**Progress table: effective electron mass and band gap of crystals with the half-Heusler structure**

In this round I calculated effective electron mass and band gap for 9 crystals with the half-Heusler structure using FLEUR MaX-R8.1 with WC, and I list the values here. The starting point was a set of structures relaxed earlier with PBEsol.

```
crystal  electron mass (mₑ)  band gap (eV)
HfAlAu                 0.31          0.666
CaMgGe                 0.33          0.666
HfNiGe                 0.61          0.613
ZrNiGe                 0.66          0.720
YNiSb                  0.77          0.305
TiNiGe                 0.90          0.670
TiCoBi                 2.05          0.934
TiCoSb                 2.07          1.102
TiCoAs                 2.75          1.356
```

On the whole, a larger band gap is mostly found in the crystals whose effective electron mass is larger. I note an exception in YNiSb compared with HfAlAu: its effective electron mass is larger (0.77 mₑ versus 0.31 mₑ), while its band gap is smaller (0.305 eV versus 0.666 eV).

Band gaps calculated with WC are usually smaller than measured ones.